# Calculated distance to the site's neighbours, change in volume per atom and maximum gap near the Fermi level for a set of point defects in crystals that contain tungsten

For 8 point defects in crystals that contain tungsten, the distance to the site's neighbours, change in volume per atom and maximum gap near the Fermi level listed in the table are results of calculations carried out with GPAW at the r2SCAN+D3(BJ) level.

| crystal | crystal structure | defect | mean distance to neighbours (Å) | change in volume (%) | max. gap near the Fermi level (eV) |
|---|---|---|---|---|---|
| WTeSe | P6_3mc | P-doped, cell of 24 atoms | 2.3979 | -1.165 | 0.418 |
| W4Se3S5 | Pm | 25% V | 2.4023 | -1.125 | 0.694 |
| WMoTe2Se2 | P3m1 | V-doped, cell of 24 atoms | 2.5809 | -0.486 | 0.284 |
| W2TeSeS2 | P3m1 | Mo-doped, cell of 24 atoms | 2.5546 | -0.017 | 0.659 |
| WMo3S8 | Imm2 | Nb-doped, cell of 24 atoms | 2.4349 | 0.446 | 0.448 |
| WS2 | P6_3/mmc | 12.5% Al | 2.3977 | 0.953 | 0.576 |
| WMoS4 | Pmmn | 25% Al | 2.3989 | 1.019 | 0.487 |
| W4Se5S3 | Pm | 25% Ta | 2.5041 | 1.615 | 0.603 |

WS2 with 12.5% Al has the smallest distance to the site's neighbours in the table, 2.3977 Å, whereas that of V-doped WMoTe2Se2, 2.5809 Å, is the largest. Knowing the maximum gap near the Fermi level of a crystal in this set says little about its distance to the site's neighbours, since the two vary without any evident pattern. For the 3 crystals that contain tellurium, the mean distance to the site's neighbours comes to 2.5111 Å, and for the remaining crystals to 2.4276 Å.